## Crystals of space group P31m compared by maximum atomic spin moments

None of the values below were measured. The maximum atomic spin moments of these 7 crystals of space group P31m were calculated with r2SCAN in VASP. Before these calculations, the crystal structures had been relaxed with PBE+U. Of all the numbers in the table, only the mean atomic mass is fixed by the formula instead of calculated.

\begin{tabular}{lrr}
\hline
crystal & mean atomic mass (u) & max. spin moment of an atom (μB) \\
\hline
Na3V3B2O12 & 22 & 0.0 \\
V5In3O14 & 37 & 0.0 \\
Mn5In3O14 & 38 & 4.0 \\
Mn5Sb3O14 & 39 & 3.8 \\
Cs3Co5O9 & 49 & 2.5 \\
V5Tl3O14 & 50 & 0.0 \\
Mn5Tl3O14 & 51 & 2.6 \\
\hline
\end{tabular}

Whatever connection there may be between mean atomic mass and maximum atomic spin moment, it does not show up in these numbers. With a mean atomic mass of 50 u against 51 u, V5Tl3O14 and Mn5Tl3O14 are close in that respect. Their maximum atomic spin moments are not, at 0.0 μB and 2.6 μB.